### Results for crystals of space group Pmn2_1: minimum direct gaps

We calculated the minimum direct gaps of 15 crystals of space group Pmn2_1 with HSEsol, using VASP 6.6.1. The results are collected in the table. All calculations started from structures that had been relaxed with PBE. The mean atomic mass was not a result of the calculations. It follows from the formula.

\begin{tabular}{lrr}
\hline
crystal & mean atomic mass (u) & minimum direct gap (eV) \\
\hline
Li3PO4 & 14.5 & 7.736 \\
Li3TaO4 & 33.2 & 6.902 \\
Li3AsO4 & 20.0 & 6.096 \\
Li3VO4 & 17.0 & 5.636 \\
HfTiO4 & 48.4 & 5.055 \\
HfNF & 70.5 & 3.802 \\
ZrTiO4 & 33.8 & 3.630 \\
LiAgF2 & 38.2 & 3.410 \\
TiSiO4 & 23.3 & 3.128 \\
Li3BiO4 & 36.7 & 2.762 \\
GeSnO4 & 42.6 & 2.398 \\
WSnO5 & 54.6 & 2.360 \\
MgZnTe2 & 86.2 & 2.338 \\
In2TeS & 97.3 & 1.815 \\
FeTeSe & 87.5 & 1.454 \\
\hline
\end{tabular}

Crystals with a higher mean atomic mass mostly had a smaller minimum direct gap, though not in every case. HfTiO4 and TiSiO4 went against the tendency. The mean atomic mass was higher for HfTiO4 (48.4 u) than for TiSiO4 (23.3 u), while the minimum direct gap of HfTiO4 (5.055 eV) was larger than that of TiSiO4 (3.128 eV). Another case that did not fit was HfNF compared with Li3BiO4. With 70.5 u, HfNF had the higher mean atomic mass of the two (Li3BiO4: 36.7 u). Its minimum direct gap, however, was larger, with 3.802 eV for HfNF and 2.762 eV for Li3BiO4. Taking only the 3 crystals that contain tellurium gave a mean minimum direct gap of 1.869 eV. The other crystals averaged 4.410 eV. The minimum direct gap ranged from 1.454 eV for FeTeSe to 7.736 eV for Li3PO4.